The densities of states near the Fermi level shown here for 7 crystals of space group P6_3/mmc come from PBE+SOC calculations run in Elk. Before these calculations, all structures had been relaxed with PBEsol. The mean atomic mass isn't a calculated result. It follows directly from the formula.

```
crystal  DOS within 0.2 eV of the Fermi level (states/eV per atom)  mean atomic mass (u)
Ag                                                           0.268                107.87
Co                                                           0.892                 58.93
Rh                                                           1.448                102.91
Al                                                           0.410                 26.98
Cu                                                           0.317                 63.55
AgPbB                                                        0.223                108.63
AgSiB                                                        0.146                 48.92
```

In this table, the density of states near the Fermi level and the mean atomic mass don't seem to be related in any clear way. The 3 crystals that contain silver have a mean density of states near the Fermi level of 0.212 states/eV per atom, the others one of 0.767 states/eV per atom.